Listed here are 10 films that contain beryllium together with their surface energy, density of states near the Fermi level and mean nearest-neighbour distance, as calculated in VASP 6.6.1 at the PBEsol level.

```
crystal       crystal structure    film  surface energy (J/m²)  DOS within 0.2 eV of the Fermi level (states/eV per atom)  mean nearest-neighbour distance (Å)
Be2B(111)          antifluorite  13.2 Å                  2.110                                                        0.4                               1.9526
VBe2(10-10)            P6_3/mmc   7.5 Å                  3.015                                                        0.6                               2.1938
BeCo(110)             CsCl type  10.9 Å                  3.071                                                        1.0                               2.2045
BeNi(110)             CsCl type   9.1 Å                  2.607                                                        0.4                               2.2162
BeCo2Si(110)            Heusler   9.4 Å                  2.647                                                        0.5                               2.2661
HfBe2(11-20)             P6/mmm   3.8 Å                  2.586                                                        1.2                               2.3171
BeAu(001)                 P2_13   9.3 Å                  1.347                                                        0.3                               2.3812
BeAuSb(100)              P6_3mc   6.5 Å                  0.523                                                        0.3                               2.4033
BeOs2Si(110)            Heusler   6.1 Å                  2.670                                                        0.8                               2.4376
Ta2Be(101)               I4/mcm   9.4 Å                  3.083                                                        0.8                               2.4526
```

The surface energy and the density of states near the Fermi level tend to go up and down together across the table. HfBe2(11-20) and VBe2(10-10) run against this trend. The density of states near the Fermi level of HfBe2(11-20) is higher (1.2 states/eV per atom versus 0.6 states/eV per atom), while its surface energy is lower (2.586 J/m² versus 3.015 J/m²).